**Crystals of space group Pmmm: density, net spin moment per atom and mean nearest-neighbour distance**

This table holds calculated values of density, net spin moment per atom and mean nearest-neighbour distance for 18 crystals of space group Pmmm. The calculations used PBEsol and were run in the unnamed code.

\begin{tabular}{lrrr}
\hline
crystal & density (g/cm³) & net moment per atom (μB) & mean nearest-neighbour distance (Å) \\
\hline
ScCoH2 & 4.9 & 0.058 & 1.7200 \\
Fe3Ni5Pt3Ir & 13.9 & 1.136 & 2.5178 \\
MnFe3Ni5Pt3 & 12.6 & 1.389 & 2.5058 \\
InFe3Co4 & 9.0 & 1.792 & 2.4297 \\
TaMnB4 & 9.3 & 0.000 & 1.9202 \\
AlCoNiIr & 11.7 & 0.361 & 2.5589 \\
Fe2Co3Ni2Pd & 9.5 & 1.460 & 2.4644 \\
Ti2NbVO8 & 4.8 & 0.135 & 1.9600 \\
MnFe2Co3Ni2 & 8.8 & 1.707 & 2.4314 \\
Fe2Ni4PdIr & 11.4 & 1.175 & 2.4878 \\
CoPd & 10.8 & 1.054 & 2.4678 \\
Fe3Ni8Pt & 10.4 & 1.155 & 2.4690 \\
FeCoNiPt & 12.8 & 1.391 & 2.5442 \\
ScCrH2 & 4.1 & 0.536 & 1.8129 \\
MnFe2Ni5Pd4 & 10.0 & 1.183 & 2.5352 \\
MnFe2Co4Ni5 & 9.1 & 1.345 & 2.4504 \\
MnGaNiRh & 9.4 & 1.107 & 2.5428 \\
Fe2CoNi4Pd & 9.5 & 1.285 & 2.4691 \\
\hline
\end{tabular}

In most pairs of crystals, the one with the higher density also has the larger mean nearest-neighbour distance. CoPd and MnGaNiRh go against this tendency. CoPd has the higher density (10.8 g/cm³ against 9.4 g/cm³), yet its mean nearest-neighbour distance, 2.4678 Å, is smaller than that of MnGaNiRh, 2.5428 Å. The density is highest for Fe3Ni5Pt3Ir at 13.9 g/cm³ and lowest for ScCrH2 at 4.1 g/cm³. TaMnB4 and MnGaNiRh have nearly the same density, 9.3 g/cm³ and 9.4 g/cm³, but clearly different mean nearest-neighbour distances, 1.9202 Å and 2.5428 Å. It remains open from these calculations whether all of the crystals can be made, since some exist only on paper.